### Calculated minimum direct gap, volume per atom and effective electron mass for crystals of space group I4mm

For 12 crystals of space group I4mm, the minimum direct gap, volume per atom and effective electron mass were calculated with r2SCAN using the unnamed plane-wave code, and the results are collected below. Unlike the other columns, the mean atomic mass is not computed but simply read off from the formula.

| crystal | minimum direct gap (eV) | volume per atom (Å³) | mean atomic mass (u) | electron mass (mₑ) |
|---|---|---|---|---|
| Cs2SnI5Br | 0.6 | 44.8 | 122.10 | 0.3 |
| Cs2SiI5Br | 0.6 | 42.2 | 112.03 | 0.4 |
| Rb2SiI5Br | 0.5 | 39.9 | 101.49 | 0.3 |
| YBiTeO2 | 1.8 | 19.7 | 91.50 | 0.2 |
| K2SiI5Br | 0.5 | 38.7 | 91.19 | 0.3 |
| HfWO5 | 2.0 | 19.2 | 63.19 | 0.5 |
| BaCaHf2O6 | 4.3 | 14.3 | 63.04 | 0.6 |
| Ca4BiPO | 1.6 | 24.4 | 59.47 | 0.3 |
| KNa2AuO2 | 2.7 | 18.2 | 52.34 | 1.0 |
| HfTiGe2O6 | 3.1 | 13.2 | 46.76 | 0.4 |
| BaMg3Nb2Al2O12 | 1.3 | 12.9 | 32.10 | 0.6 |
| KNa2LiO2 | 2.5 | 16.1 | 20.67 | 0.4 |

Crystals with a larger minimum direct gap mostly have a smaller volume per atom. KNa2AuO2 does not fit this tendency. Its minimum direct gap is larger than that of BaMg3Nb2Al2O12 (2.7 eV against 1.3 eV), yet its volume per atom is larger (18.2 Å³ against 12.9 Å³). The 4 crystals that contain bromine have a mean minimum direct gap of 0.6 eV, the others one of 2.4 eV.